Crystals of space group R32: band gap and formation energy

The table lists band gap and formation energy for 6 crystals of space group R32, calculated with PBE in GPAW. Mean atomic masses are taken from the formulas, not from the calculations.

| crystal | band gap (eV) | formation energy (eV/atom) | mean atomic mass (u) |
|---|---|---|---|
| Zr2HfS3 | 0.0 | -1.626 | 76.2 |
| SrSc2ZrO6 | 3.1 | -3.221 | 36.5 |
| SrSc2HfO6 | 2.9 | -3.195 | 45.2 |
| Ca2Si3C | 0.0 | -0.100 | 29.4 |
| SrSc2TiO6 | 2.2 | -3.072 | 32.1 |
| K3Zn2HgSb3 | 0.0 | -0.385 | 90.4 |

Crystals with a larger band gap tend to have a lower formation energy. For SrSc2TiO6 2.2 eV, SrSc2ZrO6 3.1 eV, SrSc2HfO6 2.9 eV, the band gap is not monotonic in the position of the varied element within its group.